## The shear modulus and net spin moment per atom of crystals of space group P4/mmm that contain cobalt

Calculations with PBEsol in VASP 6.6.1 gave the shear modulus and net spin moment per atom of 9 crystals of space group P4/mmm that contain cobalt. These values are collected in the table.

```
crystal   shear modulus (GPa)  net moment per atom (μB)
Mn2Al3Co                96.14                      0.75
Co2IrMo                168.25                      0.16
Ga2CoIr                 61.68                      0.08
CoNi2Pt3               111.74                      0.70
Sc2GaCo                 49.71                      0.14
Co2NiPt                122.45                      1.16
Mn2CoNi                 87.86                      2.16
CdCoO2                  38.22                      0.75
V2MnCo                  91.66                      0.39
```

The shear modulus is highest for Co2IrMo and lowest for CdCoO2. The values are 168.25 GPa and 38.22 GPa. The net spin moment per atom and the shear modulus are not clearly related here.